**Results for crystals of space group Cmc2_1 that contain sulfur: longitudinal speed of sound, lattice parameter c and lattice parameter b**

The table lists longitudinal speed of sound, lattice parameter c and lattice parameter b for 9 crystals of space group Cmc2_1 that contain sulfur. I calculated every value with PBEsol, running VASP.

| crystal | longitudinal speed of sound (km/s) | c (Å) | b (Å) |
|---|---|---|---|
| RbKS3 | 3.4 | 7.476 | 10.006 |
| Mg2CdSeS2 | 4.7 | 6.647 | 7.114 |
| Li2S3 | 4.8 | 7.038 | 7.840 |
| Mg3Se2S | 5.0 | 6.653 | 7.192 |
| RbNaS3 | 3.5 | 8.389 | 8.937 |
| CsKS3 | 3.1 | 7.670 | 10.094 |
| CdHg2SeS2 | 3.3 | 6.882 | 7.290 |
| Cs2S3 | 2.5 | 7.961 | 10.991 |
| CsRbS3 | 2.8 | 7.800 | 10.401 |

Of all the crystals here, Mg3Se2S has the highest longitudinal speed of sound (5.0 km/s) and Cs2S3 the lowest (2.5 km/s). On the whole, the lattice parameter b falls as the longitudinal speed of sound rises in this table.

Against this, RbNaS3 has a higher longitudinal speed of sound than CdHg2SeS2 (3.5 km/s against 3.3 km/s), while its lattice parameter b is larger: 8.937 Å against 7.290 Å. Averaged over the 3 crystals that contain caesium, the longitudinal speed of sound comes to 2.8 km/s. For the rest it is 4.1 km/s.